# Calculated elastic constant C33, volume per atom and elastic constant C11 of crystals of three elements

The following elastic constant C33, volume per atom and elastic constant C11 of 9 crystals of three elements come from calculations I ran in the unnamed plane-wave code with PBE.

| crystal | C33 (GPa) | volume per atom (Å³) | C11 (GPa) |
|---|---|---|---|
| LaHS (P4/nmm) | 78.92 | 18.186 | 144 |
| InAlSb2 (R3m) | 82.99 | 33.171 | 77 |
| LaMgGa (P-62m) | 87.54 | 25.733 | 83 |
| GaInS2 (P4/mmm) | 114.27 | 20.889 | 94 |
| ZnCdO2 (P-6m2) | 144.04 | 14.075 | 150 |
| ReMoO6 (P4mm) | 198.58 | 13.757 | 344 |
| MnCoNi6 (P4/mmm) | 271.36 | 11.175 | 266 |
| Cr2CN (P4/mmm) | 396.21 | 8.661 | 440 |
| Hf3CN2 (I4/mmm) | 518.61 | 12.045 | 490 |

- At the top end of elastic constant C11 is Hf3CN2 with 490 GPa. At the bottom end is InAlSb2 with 77 GPa.
- Where the elastic constant C11 is higher, the volume per atom tends to be smaller.
- The tendency does not hold for ReMoO6 and MnCoNi6. Although ReMoO6 has the higher elastic constant C11, 344 GPa compared with 266 GPa, its volume per atom of 13.757 Å³ is larger than the 11.175 Å³ of MnCoNi6.